All 10 films with (010) faces in the table were run with PBE in GPAW 26.7.0, and the columns give ionisation energy, minimum direct gap and electron affinity. Before these runs, all structures were relaxed with PBEsol.

```
crystal          crystal structure    film  ionisation energy (eV)  minimum direct gap (eV)  electron affinity (eV)
SrCl2(010)                    Pnnm   6.6 Å                   7.533                      5.2                     2.4
CsInTe3(010)                P2_1/c   6.6 Å                   4.485                      1.7                     2.8
AlBN2(010)                  Pmc2_1   5.0 Å                   5.163                      2.0                     3.2
NaBiS2(010)                   Fdd2   5.8 Å                   4.901                      1.0                     3.9
BiSbSe3(010)                    Cc  14.9 Å                   4.530                      0.8                     3.9
SiGeN2O(010)                    Cc   5.6 Å                   6.348                      2.2                     4.2
AlIn2Sb2As(010)               Imm2   6.6 Å                   4.603                      0.7                     4.4
Ga2InAsP2(010)                Imm2  18.0 Å                   5.005                      1.0                     4.4
OsSbSe(010)                 P2_1/c  12.6 Å                   4.716                      0.4                     4.5
Au2O3(010)                    Fdd2   9.6 Å                   6.039                      0.3                     5.8
```

Crystals with a larger minimum direct gap mostly have a smaller electron affinity, though not in every case. Not every crystal follows the trend. For SiGeN2O(010) the minimum direct gap is 2.2 eV, larger than the 1.7 eV of CsInTe3(010), and still its electron affinity (4.2 eV) is larger than that of CsInTe3(010) (2.8 eV). Averaged over the 3 crystals that contain antimony, the minimum direct gap is 0.6 eV, compared with 1.9 eV for the rest.